The following table covers 12 nitrogen vacancies in crystals that contain nitrogen. It shows their calculated defect formation energy, maximum shift of a host atom and outward shift of the neighbours, obtained with PET-OMat-S in UPET.

| crystal | crystal structure | defect | defect formation energy (eV) | max. shift of a host atom (Å) | mean outward shift of neighbours (Å) |
|---|---|---|---|---|---|
| Hf4N3 | I4/mmm | N vacancy (site 2 of 2), cell of 34 atoms | 0.113 | 0.049 | 0.040 |
| W3Mo5N8 | Cm | N vacancy (site 3 of 6), cell of 31 atoms | 1.961 | 0.096 | 0.004 |
| Zr2TaC2N | I4/mmm | N vacancy, cell of 29 atoms | 2.140 | 0.141 | 0.081 |
| YScInN3 | I4mm | N vacancy (next to 1 In, 4 Sc and 1 Y), cell of 29 atoms | 2.253 | 0.492 | 0.053 |
| ScAlN2 | P4/mmm | N vacancy (next to 4 Al and 2 Sc), cell of 31 atoms | 3.132 | 0.213 | 0.041 |
| ScAl3Ga2N6 | C2/m | N vacancy (site 2 of 2), cell of 35 atoms | 3.235 | 0.287 | -0.017 |
| Zr3CN2 | P-3m1 | N vacancy, cell of 23 atoms | 3.349 | 0.062 | 0.056 |
| Zr4CN3 | P4/mmm | N vacancy (site 2 of 2), +2.4% biaxial strain in the (001) plane, cell of 31 atoms | 3.367 | 0.090 | 0.083 |
| YSc2N3 | P-3m1 | N vacancy (next to 6 Sc), cell of 23 atoms | 3.402 | 0.083 | 0.082 |
| ScAl2GaN4 | Pm | N vacancy (next to 3 Al and 1 Ga), cell of 31 atoms | 3.905 | 0.198 | 0.041 |
| ZrSi5N8 | I-4 | N vacancy (next to 3 Si), cell of 27 atoms | 4.295 | 0.171 | 0.048 |
| Al2Ga4PN5 | P3m1 | N vacancy (site 5 of 5), cell of 35 atoms | 4.363 | 0.169 | -0.021 |

- The N vacancy in Al2Ga4PN5 has the highest defect formation energy in the table, 4.363 eV. At the other end, the N vacancy in Hf4N3 has the lowest defect formation energy, 0.113 eV.
- The maximum shift of a host atom and the defect formation energy show no clear relation in this table.
- The 3 crystals that contain gallium have a mean defect formation energy of 3.834 eV. For the rest, the mean is 2.668 eV.